## Crystals that contain indium, computed mean nearest-neighbour distance, Fermi velocity and density

The table lists mean nearest-neighbour distance, Fermi velocity and density for 10 crystals that contain indium, calculated with LDA in ABINIT 10.8.3. Mean atomic mass is not a calculated result. It follows from the formula.

```json
[
  {"crystal": "Li2MgIn", "structure": "Heusler", "mean nearest-neighbour distance (Å)": 2.82, "mean Fermi velocity (×10⁵ m/s)": 10.16, "mean atomic mass (u)": 38, "density (g/cm³)": 3.674},
  {"crystal": "YInCu2", "structure": "Heusler", "mean nearest-neighbour distance (Å)": 2.80, "mean Fermi velocity (×10⁵ m/s)": 6.87, "mean atomic mass (u)": 83, "density (g/cm³)": 8.160},
  {"crystal": "MgInAg2", "structure": "Heusler", "mean nearest-neighbour distance (Å)": 2.84, "mean Fermi velocity (×10⁵ m/s)": 14.52, "mean atomic mass (u)": 89, "density (g/cm³)": 8.370},
  {"crystal": "InNiSn", "structure": "half-Heusler", "mean nearest-neighbour distance (Å)": 2.63, "mean Fermi velocity (×10⁵ m/s)": 9.57, "mean atomic mass (u)": 97, "density (g/cm³)": 8.664},
  {"crystal": "LiIn2Pt", "structure": "Heusler", "mean nearest-neighbour distance (Å)": 2.79, "mean Fermi velocity (×10⁵ m/s)": 10.89, "mean atomic mass (u)": 108, "density (g/cm³)": 10.716},
  {"crystal": "InAg3", "structure": "Cu3Au type", "mean nearest-neighbour distance (Å)": 2.89, "mean Fermi velocity (×10⁵ m/s)": 12.48, "mean atomic mass (u)": 110, "density (g/cm³)": 10.673},
  {"crystal": "InIrP", "structure": "half-Heusler", "mean nearest-neighbour distance (Å)": 2.60, "mean Fermi velocity (×10⁵ m/s)": 5.83, "mean atomic mass (u)": 113, "density (g/cm³)": 10.427},
  {"crystal": "InIrAs", "structure": "half-Heusler", "mean nearest-neighbour distance (Å)": 2.65, "mean Fermi velocity (×10⁵ m/s)": 6.27, "mean atomic mass (u)": 127, "density (g/cm³)": 11.121},
  {"crystal": "InAuSb2", "structure": "P3m1", "mean nearest-neighbour distance (Å)": 2.67, "mean Fermi velocity (×10⁵ m/s)": 6.60, "mean atomic mass (u)": 139, "density (g/cm³)": 7.636},
  {"crystal": "InIrBi", "structure": "half-Heusler", "mean nearest-neighbour distance (Å)": 2.79, "mean Fermi velocity (×10⁵ m/s)": 6.98, "mean atomic mass (u)": 172, "density (g/cm³)": 12.833}
]
```

Fermi velocity is highest for MgInAg2, at 14.52 ×10⁵ m/s, and lowest for InIrP, at 5.83 ×10⁵ m/s. Crystals with a higher Fermi velocity mostly have a larger mean nearest-neighbour distance as well. InNiSn and YInCu2 break the pattern. Fermi velocity: 9.57 ×10⁵ m/s for InNiSn, 6.87 ×10⁵ m/s for YInCu2. Mean nearest-neighbour distance: 2.63 Å for InNiSn, 2.80 Å for YInCu2, so the mean nearest-neighbour distance of InNiSn is smaller. Averaged over the 3 crystals that contain iridium, Fermi velocity is 6.36 ×10⁵ m/s. Over the remaining crystals it is 10.16 ×10⁵ m/s.